## Point defects in crystals that contain oxygen: calculated maximum gap near the Fermi level, distance to the site's neighbours and change in volume per atom

For 7 point defects in crystals that contain oxygen, the maximum gap near the Fermi level, distance to the site's neighbours and change in volume per atom were calculated with PBEsol using VASP, and the results are collected in the table below.

| crystal | crystal structure | defect | max. gap near the Fermi level (eV) | mean distance to neighbours (Å) | change in volume (%) |
|---|---|---|---|---|---|
| GeO2 | P4_2/mnm | In-doped, cell of 24 atoms | 1.440 | 2.0821 | 5.23 |
| CuCrO2 | C2/m | Mn-doped, cell of 32 atoms | 0.294 | 2.0066 | 0.62 |
| HfTiO4 | Pmma | 12.5% Pd | 1.424 | 1.9993 | 0.29 |
| Ni2SiO4 | spinel | Sn-doped, cell of 28 atoms | 0.324 | 1.9750 | 4.76 |
| SrTiO3 | Amm2 | 25% Nb | 2.057 | 1.9705 | 2.41 |
| Ta2O5 | Cmmm | 25% W | 1.676 | 1.9507 | -1.11 |
| AlInO3 | R32 | Si-doped, cell of 40 atoms | 2.201 | 1.8363 | -1.67 |

Si-doped AlInO3 tops the table for maximum gap near the Fermi level with 2.201 eV, while Mn-doped CuCrO2 comes last with 0.294 eV. As a rule, though not in every case, the distance to the site's neighbours is smaller where the maximum gap near the Fermi level is larger. For In-doped GeO2 and Sn-doped Ni2SiO4 the pattern is reversed: In-doped GeO2 has the larger maximum gap near the Fermi level (1.440 eV vs 0.324 eV) but the larger distance to the site's neighbours (2.0821 Å vs 1.9750 Å).